Calculated effective hole mass, mean nearest-neighbour distance and band gap for crystals of space group Cm

Calculated effective hole mass, mean nearest-neighbour distance and band gap are given for 12 crystals of space group Cm. The calculations were done with r2SCAN+D3(BJ) in VASP.

```
crystal        hole mass (mₑ)  mean nearest-neighbour distance (Å)  band gap (eV)
GaAlP2                  0.375                               2.3516           1.98
Ga2In2SeS3              0.374                               2.3866           1.42
Al5In3Se8               0.410                               2.4611           1.48
W2Se3S                  0.788                               2.4663           1.11
Ga3InTe2SeS             0.366                               2.5053           0.67
Zr2SeS3                 0.720                               2.5783           1.01
In2SeS                  0.376                               2.5908           1.52
ZrHf2Se5S               0.603                               2.6195           0.81
In8Te2Se3S3             0.262                               2.6288           0.83
In6Te2Se3S              0.255                               2.6518           0.84
Bi3SbTe2Se2S2           0.230                               2.8447           0.32
Bi2Sb2Te5S              0.164                               2.9469           0.36
```

The mean nearest-neighbour distance and the band gap tend to move in opposite directions. A larger mean nearest-neighbour distance is mostly found with a smaller band gap. In2SeS is an exception. Its mean nearest-neighbour distance is larger than that of W2Se3S (2.5908 Å against 2.4663 Å). Yet its band gap, 1.52 eV, is larger than that of W2Se3S, 1.11 eV. The same kind of deviation is also seen when In6Te2Se3S is compared with Ga3InTe2SeS. A larger mean nearest-neighbour distance is computed for In6Te2Se3S (2.6518 Å against 2.5053 Å). Even so, a larger band gap is computed for In6Te2Se3S (0.84 eV) than for Ga3InTe2SeS (0.67 eV). At the top of the range in mean nearest-neighbour distance stands Bi2Sb2Te5S, with 2.9469 Å. At the bottom stands GaAlP2, with 2.3516 Å.